## Crystals of three elements: bulk modulus, band gap and shear modulus

For 6 crystals of three elements we calculated the bulk modulus, band gap and shear modulus with PBE, using GPAW, and the results are collected in the following table.

| crystal | structure | bulk modulus (GPa) | band gap (eV) | shear modulus (GPa) |
|---|---|---|---|---|
| MnWAs | P4/nmm | 207.17 | 0.000 | 37.5 |
| HfPtSi | half-Heusler | 161.30 | 1.228 | 64.7 |
| NbGaC2 | P6_3mc | 151.83 | 0.374 | 57.6 |
| Si6GeSn | R3m | 75.44 | 0.259 | 51.6 |
| LiMg2Pt | Heusler | 70.88 | 0.000 | 34.2 |
| Si5GeSn2 | Pm | 67.47 | 0.280 | 46.1 |

The 3 crystals that contain silicon have a mean band gap of 0.589 eV, the others one of 0.125 eV. As a rule of thumb for this table, the band gap is larger in crystals whose shear modulus is higher. Not every pair fits. Si6GeSn has a shear modulus of 51.6 GPa and Si5GeSn2 one of 46.1 GPa, so the shear modulus of Si6GeSn is higher, but the band gap of Si6GeSn is smaller: 0.259 eV, compared with 0.280 eV for Si5GeSn2.